**Calculated mean nearest-neighbour distance and surface energy for films that contain zirconium**

The table lists mean nearest-neighbour distance and surface energy for 17 films that contain zirconium, calculated with rigid-ion Morse in LAMMPS.

```
crystal         crystal structure    film  mean nearest-neighbour distance (Å)  surface energy (J/m²)
CaZrO3(100)                  Pnma  11.6 Å                                 2.13                  2.058
ZrSiO4(100)                 I-4m2   7.5 Å                                 1.79                  1.659
ZrO2(001)                P4_2/mnm   4.8 Å                                 2.02                  3.087
BaSrZr2O6(100)              I-42m  11.8 Å                                 2.18                  1.952
SrZrO3(100)                  Pnma   8.7 Å                                 2.15                  1.869
ZrSi3O8(100)                 Cmmm   9.1 Å                                 1.74                  2.023
Li2MgZrO4(100)              I-4m2   4.2 Å                                 2.06                  1.315
Zr2SiSnO8(100)              I-4m2  10.2 Å                                 1.81                  1.288
ZrZnO3(11-20)                 R3c  10.6 Å                                 2.00                  2.184
ZrGeO4(001)                I4_1/a   5.3 Å                                 1.80                  1.418
Sr2ZrTiO6(100)               I4/m   8.4 Å                                 2.05                  1.717
BaCaZr2O6(100)               Imm2   8.8 Å                                 2.16                  2.006
ZrSnO4(001)              I4_1/amd   5.2 Å                                 1.95                  3.151
CaSc2ZrO6(010)             P2_1/c   5.1 Å                                 2.06                  1.219
Ba2ZrO4(100)               I4/mmm  10.4 Å                                 2.26                  1.201
ZrTi3O8(100)                 Cmmm   9.7 Å                                 1.91                  1.818
Sr2ZrSnO6(100)             P4/mbm   8.7 Å                                 2.12                  1.762
```

Sorting the entries by surface energy does not produce any recognizable order in mean nearest-neighbour distance. A close match in surface energy between ZrSi3O8(100) and BaCaZr2O6(100) (2.023 J/m², 2.006 J/m²) is accompanied by a clear difference in mean nearest-neighbour distance (1.74 Å, 2.16 Å). Surface energy ranges from 1.201 J/m² for Ba2ZrO4(100) to 3.151 J/m² for ZrSnO4(001).